Computed lattice parameter a, formation energy and lattice parameter b of selected crystals of space group P2/m that contain sulfur

The lattice parameter a, formation energy and lattice parameter b of 8 crystals of space group P2/m that contain sulfur are given in the table below. None of these values is measured: each was calculated with vdW-DF-cx in SIESTA 5.4.2.

| crystal | a (Å) | formation energy (eV/atom) | b (Å) |
|---|---|---|---|
| PtMoS4 | 5.17 | -0.56 | 3.3913 |
| ZrTaTe2S2 | 6.27 | -1.03 | 3.5520 |
| PtReS4 | 5.03 | -0.43 | 3.3222 |
| PtWS4 | 5.23 | -0.52 | 3.3859 |
| PtSnS4 | 5.27 | -0.56 | 3.6414 |
| VSnS4 | 5.47 | -0.77 | 3.4577 |
| ZrTaS4 | 5.82 | -1.50 | 3.4627 |
| TiSnS4 | 5.62 | -1.02 | 3.5457 |

The lattice parameter a is largest for ZrTaTe2S2, at 6.27 Å, and smallest for PtReS4, at 5.03 Å. Broadly speaking, the lattice parameter a falls as the formation energy rises, though there are some exceptions. ZrTaTe2S2 and ZrTaS4 are a case where the tendency fails, since ZrTaTe2S2 has the higher formation energy (-1.03 eV/atom compared with -1.50 eV/atom) but a lattice parameter a that is larger (6.27 Å compared with 5.82 Å). The mean lattice parameter a is 5.17 Å for the 4 crystals that contain platinum and 5.79 Å for all the others.